The formation energy and net spin moment per atom of 11 crystals that contain osmium are given in the table below. None of these values is measured: each was calculated with PBE+U in VASP.

| crystal | structure | formation energy (eV/atom) | net moment per atom (μB) |
|---|---|---|---|
| La4Cr2Os4O19 | I222 | -2.493 | 0.00 |
| Sr2FeOsO6 | I4/mmm | -2.329 | 0.00 |
| La5FeOs3O16 | P-1 | -2.757 | 0.04 |
| Ba2VOsO6 | P-3m1 | -2.546 | 0.08 |
| Ca2VOsO6 | P2_1/c | -2.584 | 0.10 |
| Ba4MnOs2O12 | R3m | -2.395 | 0.16 |
| Sr2MnOsO6 | I4/m | -2.419 | 0.30 |
| VAg4OsO6 | C2 | -1.061 | 0.33 |
| GdPd2Os2B4 | P4_2 | -0.345 | 0.79 |
| EuOs2C2 | Fddd | 0.146 | 1.40 |
| Gd6Al16Os7 | Fm-3m | -0.542 | 1.53 |

EuOs2C2 comes out with the highest formation energy in the table, 0.146 eV/atom, whilst La5FeOs3O16 has the lowest formation energy, -2.757 eV/atom. The data suggest that the formation energy tends to increase with the net spin moment per atom, even if not every crystal follows this. Ca2VOsO6 and Sr2FeOsO6 are a case where the tendency fails, since Ca2VOsO6 has the larger net spin moment per atom (0.10 μB compared with 0.00 μB) but a formation energy that is lower (-2.584 eV/atom compared with -2.329 eV/atom). The calculations say nothing about whether all these crystals can be made, and a number of them exist only on paper.